## Maximum gap near the Fermi level and distance to the site's neighbours of point defects in crystals that contain indium

The maximum gap near the Fermi level and distance to the site's neighbours in the following table were computed in the unnamed plane-wave code with PBE, for 16 point defects in crystals that contain indium.

| crystal | crystal structure | defect | max. gap near the Fermi level (eV) | mean distance to neighbours (Å) |
|---|---|---|---|---|
| AlInO3 | R3c | Ge-doped, cell of 40 atoms | 2.01 | 1.96 |
| ScAlIn2O6 | P-6m2 | F-doped, cell of 30 atoms | 1.94 | 2.13 |
| In2SiGeO7 | Cm | Hg-doped, cell of 44 atoms | 1.76 | 2.37 |
| Al2Ga3InN6 | Cm | 16.7% Ge | 1.49 | 1.94 |
| Sc4In3N7 | C2/m | S-doped, cell of 28 atoms | 1.33 | 2.52 |
| ScInN2 | P3m1 | O-doped, cell of 36 atoms | 1.24 | 2.21 |
| InBiSe3 | – | Ca-doped, sheet, cell of 35 atoms | 1.18 | 2.95 |
| InCuO2 | R-3m | Pb-doped, cell of 28 atoms | 1.12 | 2.41 |
| Al2InN3 | P3m1 | 25% Sn | 1.10 | 2.10 |
| LaInCu2O4 | C2/m | 25% N, +2% biaxial strain in the (001) plane | 0.77 | 1.77 |
| Sc4AlInN6 | C2/m | Ti-doped, cell of 24 atoms | 0.75 | 2.16 |
| Al3Ga2InN6 | P1 | Mn-doped, cell of 36 atoms | 0.72 | 2.00 |
| Ga5InN6 | P3m1 | As-doped, cell of 36 atoms | 0.58 | 2.32 |
| AlGaInN3 | Cm | Pb-doped, cell of 24 atoms | 0.53 | 2.24 |
| Sc3InN4 | P4/mmm | Zn-doped, cell of 32 atoms | 0.26 | 2.28 |
| CuInS2 | P6_3/mmc | Ni-doped, cell of 32 atoms | 0.23 | 2.10 |

Comparing the distance to the site's neighbours with the maximum gap near the Fermi level, there is no clear relation between them for this set of crystals.